Using UPET at the PET-MAD-S 1.6+D3(BJ) level, I obtained the surface energy and mean nearest-neighbour distance of 9 films with (100) faces, as listed below.

| crystal | crystal structure | film | surface energy (J/m²) | mean nearest-neighbour distance (Å) |
|---|---|---|---|---|
| Cd3Hg2SeS4(100) | I-4m2 | 6.3 Å | 0.5 | 2.505 |
| Ga2InAs3(100) | Imm2 | 4.1 Å | 0.6 | 2.440 |
| ZnCd4Te4Se(100) | I-4m2 | 4.5 Å | 0.4 | 2.656 |
| GaB2As3(100) | Imm2 | 7.2 Å | 1.2 | 2.097 |
| ZnGeN2(100) | Pna2_1 | 8.2 Å | 2.0 | 1.826 |
| AlIn4Sb5(100) | Imm2 | 6.9 Å | 0.6 | 2.750 |
| LiBeAs(100) | P4/nmm | 11.3 Å | 0.9 | 2.355 |
| Al4BSb5(100) | Imm2 | 6.3 Å | 0.8 | 2.492 |
| NbVO5(100) | Pmn2_1 | 3.7 Å | 0.7 | 1.736 |

I find the highest surface energy for ZnGeN2(100) (2.0 J/m²) and the lowest for ZnCd4Te4Se(100) (0.4 J/m²). Crystals with a larger mean nearest-neighbour distance mostly have a lower surface energy. One counterexample is GaB2As3(100) compared with NbVO5(100). Its mean nearest-neighbour distance is larger (2.097 Å versus 1.736 Å), while its surface energy is higher (1.2 J/m² versus 0.7 J/m²).